Mean nearest-neighbour distance, band gap and effective electron mass of crystals of space group P1

The table lists the mean nearest-neighbour distance, band gap and effective electron mass of 9 crystals of space group P1, calculated with PBE in the unnamed plane-wave code.

```
crystal        mean nearest-neighbour distance (Å)  band gap (eV)  electron mass (mₑ)
SiGeSnO6                                     1.715            2.9                0.50
YScSiGeO7                                    1.781            4.5                0.54
In4AsPO10                                    1.836            1.8                0.56
TaNbAl2N4O2                                  1.837            2.9                3.01
Zn4SiGe3N8                                   1.873            1.8                0.21
Mg4SiGe3N8                                   1.887            2.6                0.28
SiGe3Sn4N8                                   1.902            1.3                0.51
Y2Ga9InN12                                   1.986            1.3                0.15
Al5Ga4In3As12                                2.499            0.6                0.05
```

The band gap tends to decrease as the mean nearest-neighbour distance increases: crystals whose mean nearest-neighbour distance is larger mostly have a smaller band gap. Compared with In4AsPO10, Mg4SiGe3N8 has a larger mean nearest-neighbour distance (1.887 Å against 1.836 Å) and nevertheless a larger band gap (2.6 eV against 1.8 eV). The 4 crystals that contain oxygen have a mean band gap of 3.0 eV, compared with 1.5 eV for the others.